# Calculated minimum optical phonon frequency, lattice thermal conductivity at 300 K, effective hole mass and Debye temperature for crystals that contain phosphorus

Below you will find 6 crystals that contain phosphorus. Their minimum optical phonon frequency, lattice thermal conductivity at 300 K, effective hole mass and Debye temperature were calculated with PBEsol, and VASP was the program used.

```
crystal,min. optical phonon at Γ (cm⁻¹),lattice thermal conductivity at 300 K (W/(m K)),hole mass (mₑ),elastic Debye temperature (K)
Al3B2As3P2 (R3m),54.5,19.5,0.28,485.1
AlGa2InP4 (P-4m2),68.1,31.5,0.23,402.3
Ga4AsP3 (P-43m),88.6,44.0,0.18,404.0
Al4SbP3 (P-43m),95.5,32.2,0.28,430.7
AlGaPN (Pmc2_1),102.0,32.8,0.40,554.8
Al2GaP3 (I-4m2),107.1,39.3,0.30,489.4
```

Among these crystals, AlGaPN has the largest effective hole mass (0.40 mₑ). The smallest value, 0.18 mₑ, is found for Ga4AsP3. Next, compare Debye temperature and effective hole mass. In this table, a higher Debye temperature usually goes along with a larger effective hole mass. Not every pair follows it. Compare Ga4AsP3 and AlGa2InP4: the Debye temperature of Ga4AsP3 is 404.0 K, that of AlGa2InP4 is 402.3 K, but for the effective hole mass we find 0.18 mₑ for Ga4AsP3 and 0.23 mₑ for AlGa2InP4, so the effective hole mass of Ga4AsP3 is smaller.